The table lists change in volume per atom and distance to the site's neighbours for 18 point defects in crystals that contain sulfur. All values were calculated with PBE+D3(BJ) in VASP 6.6.1.

| crystal | crystal structure | defect | change in volume (%) | mean distance to neighbours (Å) |
|---|---|---|---|---|
| Al2SeS | P-6m2 | C-doped, cell of 32 atoms | -2.96 | 1.9995 |
| ZrTiS4 | P-3m1 | V-doped, cell of 24 atoms | -1.39 | 2.4044 |
| ZrTiSn2S8 | P3m1 | 4.17% P | -1.02 | 2.4680 |
| TiSnS4 | C2/m | 25% Ga | -0.90 | 2.4778 |
| Mo4Se5S3 | P3m1 | N-doped, cell of 36 atoms | -0.87 | 2.0028 |
| HfSeS | P-6m2 | Cl-doped, cell of 24 atoms | -0.58 | 2.6596 |
| W2SeS3 | P3m1 | 5.56% Cl | -0.12 | 2.5007 |
| W3SeS5 | Cm | Ta-doped, cell of 27 atoms | -0.04 | 2.4635 |
| GaInSeS | P3m1 | 25% As | 0.04 | 2.7317 |
| ZrSeS | P3m1 | Bi-doped, cell of 27 atoms | 0.54 | 3.0736 |
| Sb2AsS2 | C2/m | Te-doped, cell of 30 atoms | 0.77 | 2.8283 |
| MoSeS | P3m1 | I-doped, cell of 36 atoms | 0.86 | 2.7570 |
| GaIn3Se2S2 | P3m1 | Br-doped, cell of 32 atoms | 0.96 | 2.7248 |
| In2SeS | P3m1 | 8.33% Bi | 1.03 | 2.9269 |
| W3MoSeS7 | P3m1 | 4.76% Sb | 1.31 | 2.7590 |
| GaAgSO | Pmm2 | 25% Cl | 1.41 | 2.5825 |
| TaWSeS3 | P3m1 | In-doped, cell of 24 atoms | 2.31 | 2.5815 |
| PtSnSe2S2 | Pm | I-doped, cell of 24 atoms | 2.86 | 2.9856 |

A larger change in volume per atom mostly goes with a larger distance to the site's neighbours here. The trend is not followed by In-doped TaWSeS3 and Bi-doped ZrSeS. The change in volume per atom of In-doped TaWSeS3 is larger (2.31 %, against 0.54 % for Bi-doped ZrSeS), while the distance to the site's neighbours of In-doped TaWSeS3, at 2.5815 Å, is smaller than the 3.0736 Å of Bi-doped ZrSeS. The largest change in volume per atom is found for I-doped PtSnSe2S2 (2.86 %), the smallest for C-doped Al2SeS (-2.96 %).